For 9 crystals of space group Pmmn I computed the densities of states near the Fermi level with PBE. The calculations were carried out in GPAW 26.7.0, and the table summarizes the results. Before these calculations, I had relaxed all structures with PBEsol. The mean atomic mass column requires no calculation, as it is determined by the formula of each crystal.

| crystal | mean atomic mass (u) | DOS within 0.2 eV of the Fermi level (states/eV per atom) |
|---|---|---|
| Cu2AgSn | 88.4 | 0.26 |
| Ni3Ru | 69.3 | 1.78 |
| TiTa | 114.4 | 1.08 |
| CoCu | 61.2 | 0.86 |
| Fe2TeSe | 79.6 | 0.97 |
| Ni3Mo | 68.0 | 0.79 |
| Cu3Sn | 77.3 | 0.26 |
| OsB2 | 70.6 | 0.20 |
| InAu3 | 176.4 | 0.30 |

At 1.78 states/eV per atom, the density of states near the Fermi level of Ni3Ru is the highest in the table. The lowest density of states near the Fermi level, 0.20 states/eV per atom, belongs to OsB2. Knowing the density of states near the Fermi level of a crystal here gives no clear indication of its mean atomic mass.